The table lists the maximum gap near the Fermi level and maximum shift of a host atom of 14 sulfur vacancies, calculated with PBE+D3(BJ) in the unnamed plane-wave code.

| crystal | crystal structure | defect | max. gap near the Fermi level (eV) | max. shift of a host atom (Å) |
|---|---|---|---|---|
| WMoSe2S2 | P-6m2 | S vacancy, cell of 23 atoms | 0.269 | 0.044 |
| W2SeS3 | P3m1 | S vacancy (site 3 of 3), cell of 23 atoms | 0.290 | 0.046 |
| W3MoS8 | Imm2 | S vacancy (site 4 of 4), cell of 23 atoms | 0.309 | 0.047 |
| W3MoSeS7 | P3m1 | S vacancy (site 4 of 7), cell of 47 atoms | 0.389 | 0.051 |
| WMo3Se4S4 | Cm | S vacancy (site 3 of 4), cell of 23 atoms | 0.268 | 0.057 |
| WMoS4 | Pm | S vacancy (site 2 of 4), cell of 35 atoms | 0.474 | 0.094 |
| HfSn3S8 | Cm | S vacancy (site 1 of 8), cell of 47 atoms | 0.342 | 0.273 |
| Ga8Se5S3 | P3m1 | S vacancy (site 1 of 3), cell of 47 atoms | 0.465 | 0.278 |
| Zr2SeS3 | P3m1 | S vacancy (site 3 of 3), cell of 53 atoms | 0.783 | 0.283 |
| HfS2 | CdI2 type | S vacancy, cell of 26 atoms | 1.173 | 0.312 |
| HfSnSe2S2 | P3m1 | S vacancy (next to 3 Sn), cell of 23 atoms | 0.399 | 0.667 |
| SnS2 | P6_3mc | S vacancy (site 1 of 2), cell of 23 atoms | 0.459 | 0.671 |
| HfSnS4 | P-3m1 | S vacancy (next to 3 Sn), cell of 23 atoms | 0.543 | 0.687 |
| ZrHfSn4Se4S8 | Cm | S vacancy (site 8 of 8), cell of 35 atoms | 0.505 | 0.710 |

The S vacancy in ZrHfSn4Se4S8 shows the largest maximum shift of a host atom of the set, 0.710 Å, and the S vacancy in WMoSe2S2 the smallest, 0.044 Å. The maximum shift of a host atom and the maximum gap near the Fermi level broadly increase together across the table. The S vacancy in HfSnSe2S2 and the S vacancy in WMoS4 depart from this. The S vacancy in HfSnSe2S2 has the larger maximum shift of a host atom (0.667 Å against 0.094 Å), yet its maximum gap near the Fermi level is smaller (0.399 eV against 0.474 eV). Averaged over the 5 crystals that contain tin, the maximum shift of a host atom is 0.602 Å. The remaining crystals average 0.135 Å.